Worked example: formation energy, density and mean nearest-neighbour distance of crystals that contain carbon

Consider the following 8 crystals that contain carbon. Their formation energy, density and mean nearest-neighbour distance were calculated using SIESTA at the LDA level, and the results are given in the table. Unlike the other columns, the mean atomic mass needs no calculation beyond the formula itself.

```
crystal             mean atomic mass (u)  formation energy (eV/atom)  density (g/cm³)  mean nearest-neighbour distance (Å)
SiSn5C6 (P31m)                      57.8                       0.675             6.50                               2.0474
Ta4Ge3Sn2C3 (P3m1)                 101.3                       0.544             9.56                               2.2741
HfSnPbC (P3m1)                     129.1                       0.351             9.87                               2.3987
Si3Ge2Sn2C3 (R3m)                   50.3                       0.351             5.18                               2.0979
Ge6SnC (P3m1)                       70.8                       0.284             5.61                               2.2965
TaSiC2 (R3m)                        58.3                       0.079             8.09                               1.9469
Hf2NbWC4 (C2/m)                     85.2                      -0.737            12.74                               2.2085
ZrTa5CN5 (P3m1)                     89.8                      -1.618            14.13                               2.1740
```

Of all the crystals listed, HfSnPbC has the largest mean nearest-neighbour distance (2.3987 Å) and TaSiC2 the smallest (1.9469 Å). Crystals with a higher mean atomic mass tend, on the whole, to have a larger mean nearest-neighbour distance as well.

Compare TaSiC2 with Si3Ge2Sn2C3: TaSiC2 has the higher mean atomic mass, 58.3 u as against 50.3 u, and yet its mean nearest-neighbour distance (1.9469 Å) is smaller than that of Si3Ge2Sn2C3 (2.0979 Å). Comparing ZrTa5CN5 with Ge6SnC gives another exception. Although ZrTa5CN5 has the higher mean atomic mass, at 89.8 u against 70.8 u, its mean nearest-neighbour distance of 2.1740 Å is smaller than the 2.2965 Å found for Ge6SnC.